### On the distance to the site's neighbours, maximum gap near the Fermi level and change in volume per atom of germanium-doped crystals

Listed below are the distance to the site's neighbours, maximum gap near the Fermi level and change in volume per atom of 13 germanium-doped crystals, each of them calculated at the PBEsol level with the unnamed plane-wave code.

| crystal | crystal structure | defect | mean distance to neighbours (Å) | max. gap near the Fermi level (eV) | change in volume (%) |
|---|---|---|---|---|---|
| Al3Ga2As5 | R3m | Ge-doped, cell of 30 atoms | 2.5017 | 0.423 | 0.94 |
| AlGaInAsP2 | Cm | Ge-doped, cell of 36 atoms | 2.4523 | 0.909 | 0.68 |
| AlIn3P4 | P-43m | Ge-doped, cell of 32 atoms | 2.4386 | 0.827 | 0.83 |
| Pb3O4 | Pbam | Ge-doped, cell of 28 atoms | 2.4275 | 0.914 | −0.07 |
| ZnCu2SiS4 | Pmn2_1 | Ge-doped, cell of 32 atoms | 2.2489 | 1.046 | 0.90 |
| MgCu2SiS4 | Pmn2_1 | Ge-doped, cell of 32 atoms | 2.2428 | 1.367 | 0.90 |
| LaSc2RuO6 | R3 | Ge-doped, cell of 40 atoms | 1.9443 | 1.385 | −0.49 |
| YGaO3 | P6_3cm | Ge-doped, cell of 30 atoms | 1.9382 | 2.668 | 0.92 |
| Si3C5 | P-43m | Ge-doped, cell of 64 atoms | 1.9214 | 0.628 | 2.52 |
| TiO2 | I4_1/amd | Ge-doped, cell of 54 atoms | 1.9019 | 2.199 | −0.25 |
| Li2PNO2 | Cmc2_1 | Ge-doped, cell of 36 atoms | 1.7905 | 5.189 | 2.94 |
| Al2PbO4 | Ama2 | Ge-doped, cell of 42 atoms | 1.7709 | 3.715 | 0.42 |
| ZrSiO4 | I4_1/a | Ge-doped, cell of 48 atoms | 1.7610 | 4.198 | 0.83 |

In most cases, a crystal whose distance to the site's neighbours is larger than that of another has the smaller maximum gap near the Fermi level of the two, though some pairs depart from this pattern. The comparison between Ge-doped ZnCu2SiS4 and Ge-doped Si3C5 does not fit this picture. The distance to the site's neighbours of Ge-doped ZnCu2SiS4 is 2.2489 Å, larger than the 1.9214 Å of Ge-doped Si3C5, but the maximum gap near the Fermi level of Ge-doped ZnCu2SiS4 is larger, at 1.046 eV compared with 0.628 eV. Taken as a group, the 7 crystals that contain oxygen show a mean maximum gap near the Fermi level of 2.895 eV, compared with 0.867 eV for the others.